## Computed basal-plane Drude plasma energy and volume per atom for crystals of space group P4/nmm

For 16 crystals of space group P4/nmm, the basal-plane Drude plasma energy and volume per atom were obtained from r2SCAN calculations in the unnamed code and are collected in the following table.

| crystal | basal-plane Drude plasma energy (eV) | volume per atom (Å³) |
|---|---|---|
| NiRu | 7.52 | 12.080 |
| TiTaN | 4.09 | 12.591 |
| NbWC | 6.50 | 13.104 |
| Cu2Ag | 8.07 | 14.024 |
| MoSiGe | 2.01 | 14.206 |
| TiTaCu | 5.93 | 15.471 |
| Cu2Sn | 8.55 | 15.678 |
| TaRuGe | 4.43 | 15.905 |
| AgPd | 6.45 | 15.988 |
| TiTaSi | 4.78 | 16.517 |
| NbMo | 8.12 | 16.702 |
| TaW | 7.61 | 16.838 |
| MgAu | 8.04 | 18.381 |
| ZrAg | 4.64 | 20.008 |
| YTiGa | 2.88 | 21.672 |
| ScHfSb | 3.90 | 22.833 |

The volume per atom ranges from 12.080 Å³ for NiRu to 22.833 Å³ for ScHfSb. No clear relation between the basal-plane Drude plasma energy and the volume per atom is apparent in this table. The basal-plane Drude plasma energy of Cu2Ag and MgAu is almost the same (8.07 eV and 8.04 eV), but their volume per atom differs clearly (14.024 Å³ and 18.381 Å³).